Data for crystals of three elements: Fermi velocity and density of states near the Fermi level

The table lists the Fermi velocity and density of states near the Fermi level of 8 crystals of three elements, calculated with PBEsol in Quantum ESPRESSO. The atomic positions and cell shapes come from an earlier relaxation with PBE. Mean atomic mass: computed from the formula, independent of the calculations.

| crystal | structure | mean Fermi velocity (×10⁵ m/s) | mean atomic mass (u) | DOS within 0.2 eV of the Fermi level (states/eV per atom) |
|---|---|---|---|---|
| ZrVSi2 | Pmmm | 3.6 | 50 | 0.8 |
| ZrNbC2 | R-3m | 6.3 | 52 | 0.3 |
| ZrMoN2 | R-3m | 4.8 | 54 | 0.5 |
| ZnSnO2 | P-6m2 | 5.2 | 54 | 0.2 |
| TaAl2Ni | I4/mmm | 2.6 | 73 | 0.9 |
| CoNiPd | P-6m2 | 2.2 | 75 | 1.3 |
| Ni2PdPt | R3m | 2.7 | 105 | 1.6 |
| TaPbSe2 | P-6m2 | 4.9 | 137 | 0.4 |

- The table shows a broad inverse relation between Fermi velocity and density of states near the Fermi level: a higher Fermi velocity usually accompanies a lower density of states near the Fermi level.
- A deviation: ZrNbC2 has Fermi velocity 6.3 ×10⁵ m/s and density of states near the Fermi level 0.3 states/eV per atom, while ZnSnO2 has Fermi velocity 5.2 ×10⁵ m/s and density of states near the Fermi level 0.2 states/eV per atom. Although the Fermi velocity of ZrNbC2 is higher, its density of states near the Fermi level is higher.
- Within the table, the 3 crystals that contain nickel show a mean Fermi velocity of 2.5 ×10⁵ m/s, compared with 5.0 ×10⁵ m/s for those that do not.
- No crystal in the table exceeds ZrNbC2 in Fermi velocity (6.3 ×10⁵ m/s), and none falls below CoNiPd (2.2 ×10⁵ m/s).